## A table of density and mean nearest-neighbour distance for crystals that contain hafnium

Below are the density and mean nearest-neighbour distance of 9 crystals that contain hafnium, obtained from SCAN calculations in VASP 6.6.1. The mean atomic mass is not a calculated result but follows directly from the chemical formula.

```json
[
  {"crystal": "HfWO5", "structure": "Pm", "density (g/cm³)": 8.30, "mean atomic mass (u)": 63, "mean nearest-neighbour distance (Å)": 1.8793},
  {"crystal": "Hf3TiO8", "structure": "P2/m", "density (g/cm³)": 8.35, "mean atomic mass (u)": 59, "mean nearest-neighbour distance (Å)": 2.0231},
  {"crystal": "HfO2", "structure": "fluorite", "density (g/cm³)": 11.08, "mean atomic mass (u)": 70, "mean nearest-neighbour distance (Å)": 2.1721},
  {"crystal": "MgHfN2", "structure": "R-3m", "density (g/cm³)": 8.69, "mean atomic mass (u)": 58, "mean nearest-neighbour distance (Å)": 2.2066},
  {"crystal": "Hf5C2N3", "structure": "R-3m", "density (g/cm³)": 13.56, "mean atomic mass (u)": 96, "mean nearest-neighbour distance (Å)": 2.2553},
  {"crystal": "ZrHfSi2", "structure": "P4/mmm", "density (g/cm³)": 7.08, "mean atomic mass (u)": 81, "mean nearest-neighbour distance (Å)": 2.6736},
  {"crystal": "HfOs", "structure": "CsCl type", "density (g/cm³)": 18.43, "mean atomic mass (u)": 184, "mean nearest-neighbour distance (Å)": 2.7842},
  {"crystal": "HfW2", "structure": "cubic Laves", "density (g/cm³)": 17.01, "mean atomic mass (u)": 182, "mean nearest-neighbour distance (Å)": 2.8147},
  {"crystal": "HfSe2", "structure": "fluorite", "density (g/cm³)": 8.13, "mean atomic mass (u)": 112, "mean nearest-neighbour distance (Å)": 2.8155}
]
```

Crystals with a larger mean nearest-neighbour distance tend to have a higher mean atomic mass as well. One departure from this trend concerns MgHfN2 and HfWO5. Although the mean nearest-neighbour distance of MgHfN2 is larger (2.2066 Å versus 1.8793 Å), its mean atomic mass is lower (58 u versus 63 u).